The outward shift of the neighbours and maximum shift of a host atom of point defects in crystals that contain gallium

This table gathers the outward shift of the neighbours and maximum shift of a host atom of 11 point defects in crystals that contain gallium, all computed at the PBEsol level with the unnamed plane-wave code.

\begin{tabular}{lrrrr}
\hline
crystal & crystal structure & defect & mean outward shift of neighbours (Å) & max. shift of a host atom (Å) \\
\hline
Li3Al2GaO6 & C2/m & Ga-on-Al antisite, cell of 48 atoms & 0.059 & 0.06 \\
ScGaCu2O4 & P-3m1 & Ga-on-Sc antisite, cell of 32 atoms & -0.071 & 0.07 \\
GaCu6Sn & P-6m2 & Ga-on-Cu antisite (site 1 of 2), cell of 24 atoms & 0.036 & 0.09 \\
Ga5In2P7 & Imm2 & Ga-on-P antisite (site 1 of 4), cell of 28 atoms & 0.061 & 0.14 \\
GaInO3 & R32 & Ga-on-In antisite, cell of 40 atoms & -0.117 & 0.17 \\
GaIn7Sb7As & Cm & Ga-on-In antisite (site 3 of 7), cell of 32 atoms & -0.122 & 0.17 \\
ThGaRh & P-62m & Th-on-Rh antisite (next to 3 Ga and 6 Th), cell of 27 atoms & 0.133 & 0.17 \\
GaInSb2 & C2 & Ga-on-Sb antisite (next to 3 Ga and 1 In), cell of 36 atoms & -0.191 & 0.23 \\
AlGa3In2N6 & P3m1 & N vacancy (site 3 of 6), cell of 47 atoms & -0.050 & 0.29 \\
GaSb & zinc blende & Ga vacancy, cell of 31 atoms & -0.396 & 0.40 \\
GaInP2 & P3m1 & In vacancy, cell of 35 atoms & -0.372 & 0.45 \\
\hline
\end{tabular}

The largest maximum shift of a host atom in the table belongs to the In vacancy in GaInP2 (0.45 Å), the smallest to the Ga-on-Al antisite in Li3Al2GaO6 (0.06 Å). The table points to an inverse tendency: the maximum shift of a host atom mostly declines as the outward shift of the neighbours grows.

The trend fails for the Th-on-Rh antisite in ThGaRh against the Ga-on-Sc antisite in ScGaCu2O4: the Th-on-Rh antisite in ThGaRh leads in outward shift of the neighbours (0.133 Å against −0.071 Å), but its maximum shift of a host atom is larger (0.17 Å against 0.07 Å). Also at odds with the trend are the N vacancy in AlGa3In2N6 and the Ga-on-In antisite in GaIn7Sb7As. The outward shift of the neighbours of the N vacancy in AlGa3In2N6, −0.050 Å, is larger than that of the Ga-on-In antisite in GaIn7Sb7As, −0.122 Å, whereas the maximum shift of a host atom of the N vacancy in AlGa3In2N6, 0.29 Å, is larger than the 0.17 Å found for the Ga-on-In antisite in GaIn7Sb7As.